# Table of mean nearest-neighbour distance, density and formation energy for crystals that contain zirconium

For 18 crystals that contain zirconium, the mean nearest-neighbour distance, density and formation energy were calculated with PBEsol, using VASP 6.6.1, and are given in the following table.

```
crystal             mean nearest-neighbour distance (Å)  density (g/cm³)  formation energy (eV/atom)
Sr2ZrHfO6 (C2/m)                                  2.156             6.61                     −3.4595
Sr2ZrHfO6 (Pmma)                                  2.157             6.61                     −3.4594
Zr3TiO8 (P-4m2)                                   2.031             5.78                     −3.3823
ZrHfNbAlO8 (I-4)                                  1.893             6.87                     −3.2517
KYZr2O6 (Amm2)                                    2.136             4.83                     −3.2358
Zr2HfGeO8 (I-42m)                                 1.944             7.21                     −3.1555
Sr2ZrCrO6 (P4/mmm)                                2.096             5.45                     −2.8862
La2ZrNiO6 (P4/mmm)                                2.097             6.84                     −2.8555
Zr6HfVN8 (P2/m)                                   2.227             8.10                     −1.8483
Zr3Hf2SiCN3 (Imm2)                                2.275             8.96                     −1.3190
ZrHfTiS6 (P3m1)                                   2.494             5.38                     −1.2429
Zr3HfSe8 (P-4m2)                                  2.668             6.47                     −1.0842
ZrHfAs4 (Pmn2_1)                                  2.700             8.53                     −0.8702
Zr2TiTaSi8 (Amm2)                                 2.529             5.75                     −0.6329
ZrNbC (R3m)                                       2.204             7.15                     −0.5732
ZrWGe2 (Pmmn)                                     2.640            10.48                     −0.1523
CaZrAl8 (C2/m)                                    2.732             3.04                     −0.1329
ZrCo4Mo (F-43m)                                   2.492             9.48                     −0.1301
```

The formation energy and the mean nearest-neighbour distance tend to rise together across the table. The tendency does not hold for Zr2HfGeO8 and Sr2ZrHfO6 (C2/m). With a formation energy of −3.1555 eV/atom, Zr2HfGeO8 exceeds Sr2ZrHfO6 (C2/m) (−3.4595 eV/atom), but the mean nearest-neighbour distance of Zr2HfGeO8, 1.944 Å, is smaller than that of Sr2ZrHfO6 (C2/m), 2.156 Å.